Table of maximum shift of a host atom and gap between filled and empty levels for point defects in crystals that contain selenium

Here you find calculated maximum shift of a host atom and gap between filled and empty levels for 11 point defects in crystals that contain selenium. The method is PBE+D3(BJ), and the program is VASP.

```
crystal      crystal structure                                                                       defect  max. shift of a host atom (Å)  gap between filled and empty levels (eV)
In2SeS                     R3m                                           S-on-Se antisite, cell of 28 atoms                           0.04                                      0.55
TiSn2Se6                 P-3m1                                            Sn interstitial, cell of 37 atoms                           0.29                                      0.00
WMoTeSe3                  P3m1                                          Se-on-Te antisite, cell of 24 atoms                           0.03                                      0.69
WSeS                        Cm                             S-on-Se antisite (site 1 of 4), cell of 24 atoms                           0.02                                      0.87
Bi3SbTe5Se                  Cm                            Se-on-Te antisite (site 2 of 5), cell of 30 atoms                           0.11                                      0.03
HfSe2                CdI2 type  Hf interstitial, −0.5% biaxial strain in the (0001) plane, cell of 28 atoms                           0.09                                      0.00
SbSeI                     Pnma                                             I interstitial, cell of 25 atoms                           1.58                                      0.00
WTeSe                    P-6m2                                   W vacancy (next to 6 Te), cell of 23 atoms                           0.13                                      0.00
Mo4Te2Se3S3                 Pm                                   Se vacancy (site 1 of 3), cell of 23 atoms                           0.09                                      0.00
ZrSe2                CdI2 type                                            Zr interstitial, cell of 28 atoms                           0.11                                      0.00
WMoSeS3                   P3m1                                           Mo-on-W antisite, cell of 24 atoms                           0.01                                      0.72
```

Compare the gap between filled and empty levels and maximum shift of a host atom columns. Mostly, where the gap between filled and empty levels is larger, the maximum shift of a host atom is smaller. Not all crystals follow it. The Se-on-Te antisite in Bi3SbTe5Se has a larger gap between filled and empty levels than the Hf interstitial in HfSe2, 0.03 eV versus 0.00 eV. Its maximum shift of a host atom, however, is larger: 0.11 Å versus 0.09 Å. The maximum shift of a host atom is largest for the I interstitial in SbSeI (1.58 Å) and smallest for the Mo-on-W antisite in WMoSeS3 (0.01 Å).